Table of band gap and mean nearest-neighbour distance for crystals that contain chlorine

This table gives the band gap and mean nearest-neighbour distance of 7 crystals that contain chlorine as calculated with LDA in CP2K. No calculation enters the mean atomic mass, which follows from the composition given by each formula.

| crystal | structure | band gap (eV) | mean atomic mass (u) | mean nearest-neighbour distance (Å) |
|---|---|---|---|---|
| AlCuBr2Cl2 | Cm | 1.37 | 53.5 | 2.39 |
| CuAsPCl | P3m1 | 0.21 | 51.2 | 2.44 |
| LaAgNCl | R3m | 1.58 | 74.1 | 2.56 |
| KTiPCl | R3m | 0.00 | 38.3 | 2.63 |
| Bi2PCl | P3m1 | 0.00 | 121.1 | 2.83 |
| La2I3Cl3 | Amm2 | 1.70 | 95.6 | 3.00 |
| In4I2BrCl | Cm | 0.81 | 103.6 | 3.04 |

The 3 crystals that contain phosphorus have a mean band gap of 0.07 eV, the others one of 1.36 eV. Sorting by band gap does not put the mean atomic mass values into any recognisable order.